This table holds defect formation energy and maximum shift of a host atom of 17 lithium interstitials. Each value is a PET-OMat-S result from UPET.

| crystal | crystal structure | defect | defect formation energy (eV) | max. shift of a host atom (Å) |
|---|---|---|---|---|
| HfTi3O8 | P2 | Li interstitial, cell of 25 atoms | -0.99 | 0.170 |
| Al2Ru | Fddd | Li interstitial, cell of 25 atoms | 3.96 | 0.335 |
| AlSb | zinc blende | Li interstitial, cell of 33 atoms | -0.29 | 0.062 |
| TiO2 | P2_1/c | Li interstitial, cell of 25 atoms | -0.53 | 0.206 |
| GaB2As3 | P3m1 | Li interstitial, cell of 25 atoms | 0.70 | 0.120 |
| SiSn3O8 | Cmmm | Li interstitial, cell of 25 atoms | -1.12 | 0.140 |
| YSc5N6 | C2/m | Li interstitial, cell of 25 atoms | 2.60 | 0.230 |
| Si3N4 | P6_3/m | Li interstitial, cell of 29 atoms | 0.04 | 0.070 |
| Si5Ge | C2/m | Li interstitial, cell of 37 atoms | 0.00 | 0.069 |
| SiC | P6_3mc | Li interstitial, cell of 33 atoms | 1.31 | 0.079 |
| TiPtSi | half-Heusler | Li interstitial, cell of 25 atoms | -0.27 | 0.064 |
| YAlO3 | R3 | Li interstitial, cell of 41 atoms | -0.80 | 0.139 |
| LiCl | rock salt | Li interstitial, cell of 55 atoms | 0.39 | 0.445 |
| KLiBi2O6 | R3 | Li interstitial, cell of 31 atoms | -3.24 | 0.301 |
| Li3N | P6/mmm | Li interstitial, cell of 33 atoms | 0.59 | 0.450 |
| ScInSi2O7 | C2 | Li interstitial, cell of 34 atoms | -0.48 | 0.526 |
| LiTaO3 | R-3 | Li interstitial, cell of 41 atoms | -1.31 | 1.963 |

Across these crystals, defect formation energy does not follow maximum shift of a host atom in any clear way. Of all entries, the Li interstitial in Al2Ru shows the highest defect formation energy (3.96 eV) and the Li interstitial in KLiBi2O6 the lowest (-3.24 eV). All defects here are neutral, and atoms are exchanged with the pure elements.